Calculations with PBEsol in CP2K provide the formation energy, volume per atom and density of the 8 crystals of space group Pmmm compiled below.

\begin{tabular}{lrrr}
\hline
crystal & formation energy (eV/atom) & volume per atom (Å³) & density (g/cm³) \\
\hline
Ni3PbS4 & -0.3271 & 18.43 & 5.8 \\
Ti4Al7Co & -0.3998 & 15.13 & 4.0 \\
Pt3PbS4 & -0.3222 & 21.00 & 9.1 \\
ZrNb7N8 & -1.3141 & 10.81 & 8.2 \\
TiNb7N8 & -1.3166 & 10.50 & 8.0 \\
Ge3SnSe4 & -0.3137 & 23.60 & 5.7 \\
Ge3SnTe4 & -0.2025 & 28.03 & 6.3 \\
Pd3PbS4 & -0.3031 & 21.20 & 6.4 \\
\hline
\end{tabular}

Crystals with a higher formation energy tend to have a larger volume per atom. The tendency does not hold for Pd3PbS4 relative to Ge3SnSe4: with -0.3031 eV/atom against -0.3137 eV/atom, Pd3PbS4 has the higher formation energy, but its volume per atom of 21.20 Å³ is smaller than that of Ge3SnSe4, 23.60 Å³. With 28.03 Å³, Ge3SnTe4 shows the largest volume per atom of the crystals listed, whereas TiNb7N8 shows the smallest volume per atom, 10.50 Å³. Replacing one element by its heavier group homologue, as in Ni3PbS4 18.43 Å³, Pd3PbS4 21.20 Å³, Pt3PbS4 21.00 Å³, changes the volume per atom in no single direction.